# Maximum atomic spin moment and band gap of crystals that contain magnesium

The maximum atomic spin moment and band gap of 9 crystals that contain magnesium were calculated with TPSS, using VASP, and are given in the table. Before these runs, each structure was relaxed with PBE. Mean atomic mass is not a calculated result. It follows from the formula.

| crystal | structure | mean atomic mass (u) | max. spin moment of an atom (μB) | band gap (eV) |
|---|---|---|---|---|
| MgMnSe2 | P-4m2 | 59.30 | 4.24 | 2.3 |
| MgMnTe2 | P-4m2 | 83.61 | 4.24 | 2.0 |
| MgMnS2 | P-4m2 | 35.84 | 4.18 | 2.3 |
| MgFeS2O8 | C2/m | 22.69 | 3.62 | 0.8 |
| Mg2Mn6CN | P4/mmm | 40.43 | 2.26 | 0.0 |
| MgCuW2O8 | P2 | 48.63 | 0.65 | 0.0 |
| MgCuO2 | R-3m | 29.96 | 0.61 | 0.0 |
| MgCuO2 | Pm | 29.96 | 0.61 | 0.0 |
| CaMgTi4O8 | Amm2 | 27.42 | 0.19 | 0.0 |

Crystals that contain oxygen (5 of them) average 1.14 μB in maximum atomic spin moment. The others average 3.73 μB. Band gap tends to be larger where maximum atomic spin moment is larger. Compare MgMnTe2 and MgMnS2. MgMnTe2 has a larger maximum atomic spin moment (4.24 μB vs 4.18 μB), but its band gap is smaller: 2.0 eV vs 2.3 eV.

These results do not tell whether every crystal here can be made, and some exist only on paper.